**The volume per atom, formation energy and density of crystals that contain strontium**

Calculated volume per atom, formation energy and density are given for 18 crystals that contain strontium. The calculations were done with PBEsol in VASP.

| crystal | volume per atom (Å³) | formation energy (eV/atom) | density (g/cm³) |
|---|---|---|---|
| SrSe2C2N2 (C2/c) | 20.13 | -0.3011 | 3.51 |
| SrZnSi2O6 (C2/c) | 11.66 | -2.7074 | 4.35 |
| SrGaGeH (P3m1) | 18.58 | -0.5334 | 5.16 |
| SrAgHS (P4/nmm) | 17.73 | -0.8250 | 5.35 |
| Sr2AlNiO6 (P4/mmm) | 10.83 | -2.1918 | 5.47 |
| BaSrHgP2 (P3m1) | 28.28 | -0.7317 | 5.73 |
| BaSrSn2O4 (P2_1) | 18.37 | -2.0844 | 5.95 |
| Sr3Zr2HfO9 (P4/mmm) | 14.00 | -3.3983 | 6.07 |
| Sr2InSbO6 (P4/mmm) | 13.71 | -2.1704 | 6.15 |
| BaSrVSbO6 (F-43m) | 12.81 | -2.4017 | 6.40 |
| SrZr2PbO6 (R3m) | 14.37 | -2.9675 | 6.63 |
| Sr2FeBiO6 (Fm-3m) | 13.35 | -1.9321 | 6.67 |
| BaSrHfTiO6 (P4/nmm) | 13.20 | -3.3469 | 6.89 |
| Sr4Hf3NbO12 (P-1) | 13.29 | -3.3519 | 7.31 |
| SrInPb2O6 (Fm-3m) | 15.95 | -0.8798 | 7.42 |
| SrHfCd4Sb4 (P2/m) | 26.29 | -0.2127 | 7.60 |
| SrHfTiPbO6 (Pmm2) | 13.08 | -2.9518 | 7.84 |
| BaSrBi3Sb3 (P-4m2) | 30.39 | -0.4766 | 8.31 |

The volume per atom and the formation energy tend to rise together. A larger volume per atom is mostly found with a higher formation energy. One exception is Sr3Zr2HfO9 compared with Sr2AlNiO6: Sr3Zr2HfO9 has the larger volume per atom of the two (14.00 Å³ against 10.83 Å³), yet its formation energy is lower (-3.3983 eV/atom against -2.1918 eV/atom).

A further exception is given by Sr4Hf3NbO12 and SrZnSi2O6. The volume per atom of Sr4Hf3NbO12 is larger, 13.29 Å³ compared with 11.66 Å³. Its formation energy, however, is lower: -3.3519 eV/atom for Sr4Hf3NbO12, -2.7074 eV/atom for SrZnSi2O6. Averaged over the 12 crystals that contain oxygen, the volume per atom is 13.72 Å³. Averaged over the others, it is 23.57 Å³. The volume per atom ranges from 10.83 Å³ for Sr2AlNiO6 to 30.39 Å³ for BaSrBi3Sb3.

Calculations of this kind do not show whether all of these crystals can be made. Some of them exist only on paper.